The table below lists the band gaps of 7 crystals of space group P-3m1 that contain selenium, calculated with HSE06 in VASP 6.6.1. These calculations were performed on structures relaxed earlier with rev-vdW-DF2. Only the mean atomic mass is taken directly from the formula rather than from the calculations.

<table>
<tr><th>crystal</th><th>band gap (eV)</th><th>mean atomic mass (u)</th></tr>
<tr><td>Ca2Bi2Se5</td><td>1.380</td><td>99.2</td></tr>
<tr><td>Sr2Bi2Se5</td><td>1.195</td><td>109.8</td></tr>
<tr><td>HfSn2Se6</td><td>1.056</td><td>98.9</td></tr>
<tr><td>Ba2Bi2Se5</td><td>1.031</td><td>120.8</td></tr>
<tr><td>Mo3Te2Se4</td><td>0.000</td><td>95.4</td></tr>
<tr><td>PtTeSe</td><td>0.000</td><td>133.9</td></tr>
<tr><td>NbSeS</td><td>0.000</td><td>68.0</td></tr>
</table>

Along the series Ca2Bi2Se5 1.380 eV, Sr2Bi2Se5 1.195 eV, Ba2Bi2Se5 1.031 eV, in which a single element is replaced by its heavier congener, the band gap falls monotonically. In the present data, the mean atomic mass gives no reliable indication of the band gap.